We used VASP 6.6.1 with PBEsol to calculate the density, formation energy and volume per atom of 8 crystals of space group P-62m. The table shows what came out. The mean atomic mass column is simply worked out from each formula.

```
crystal      density (g/cm³)  formation energy (eV/atom)  mean atomic mass (u)  volume per atom (Å³)
Ca3Ag3Sb2As             6.15                       −0.73                 84.70                 22.89
LaRhSb                  9.02                       −0.97                121.19                 22.30
Zr6Ga2Co                7.19                       −0.45                 82.86                 19.13
Ga2InAu3C3             10.26                        0.61                 97.91                 15.85
Pt6Si2Sn               16.03                       −0.49                149.48                 15.49
PdRuSi                  9.51                       −0.43                 78.52                 13.71
CoSiGe                  6.62                        0.17                 53.22                 13.34
MnPdSi                  7.94                       −0.39                 63.15                 13.21
```

When we compare the formation energy with the volume per atom, we see that a higher formation energy usually comes with a smaller volume per atom. One case that goes against this is Ga2InAu3C3 compared with PdRuSi. With a formation energy of 0.61 eV/atom against −0.43 eV/atom, Ga2InAu3C3 has the higher formation energy, but its volume per atom of 15.85 Å³ is larger than the 13.71 Å³ of PdRuSi. We split the table into the 4 crystals that contain silicon and the others. The mean volume per atom is 13.94 Å³ for the first group and 20.04 Å³ for the second.